Calculated outward shift of the neighbours, maximum shift of a host atom, defect formation energy and gap between filled and empty levels of point defects in crystals that contain aluminium

Listed here are 9 point defects in crystals that contain aluminium together with their outward shift of the neighbours, maximum shift of a host atom, defect formation energy and gap between filled and empty levels, each obtained from an r2SCAN calculation in the unnamed plane-wave code.

```
crystal     crystal structure                                                     defect  mean outward shift of neighbours (Å)  max. shift of a host atom (Å)  defect formation energy (eV)  gap between filled and empty levels (eV)
Al2Ga4As5N                 Pm                 As vacancy (site 2 of 5), cell of 23 atoms                                 -0.16                          0.542                           3.2                                      0.00
AlIn4Sb2P3                R3m          Al-on-In antisite (site 2 of 4), cell of 30 atoms                                 -0.14                          0.150                          -0.2                                      0.00
Ga3AlN4                  P3m1                  N vacancy (site 3 of 4), cell of 31 atoms                                 -0.07                          0.067                           4.0                                      0.00
AlGa2InO6                  Cm          Al-on-Ga antisite (6-fold site), cell of 30 atoms                                 -0.06                          0.084                          -3.0                                      2.62
AlIn2AsP2                P3m1  P-on-In antisite (next to 3 As and 1 P), cell of 24 atoms                                 -0.05                          0.106                           2.4                                      0.07
Mg2Al3InO8                 Cm                  O vacancy (site 7 of 8), cell of 55 atoms                                 -0.04                          0.045                           6.8                                      2.46
Y2ScAlO6                   R3   O vacancy (next to 1 Al, 1 Sc and 2 Y), cell of 39 atoms                                  0.01                          0.057                           7.0                                      1.79
Al2GaInN4               P-42m                               In vacancy, cell of 63 atoms                                  0.04                          0.045                           5.8                                      0.73
GaAlAs2                 I-42d                        Ga-on-As antisite, cell of 40 atoms                                  0.04                          0.099                           3.0                                      0.06
```

The defect formation energy ranges from -3.0 eV for the Al-on-Ga antisite in AlGa2InO6 to 7.0 eV for the O vacancy in Y2ScAlO6. Crystals with a larger maximum shift of a host atom mostly have a lower defect formation energy. The As vacancy in Al2Ga4As5N goes against this trend. Its maximum shift of a host atom is larger than that of the Al-on-Ga antisite in AlGa2InO6, 0.542 Å against 0.084 Å. Yet its defect formation energy is higher, 3.2 eV against -3.0 eV. The energies listed are for neutral defects, where atoms are exchanged with the pure elements.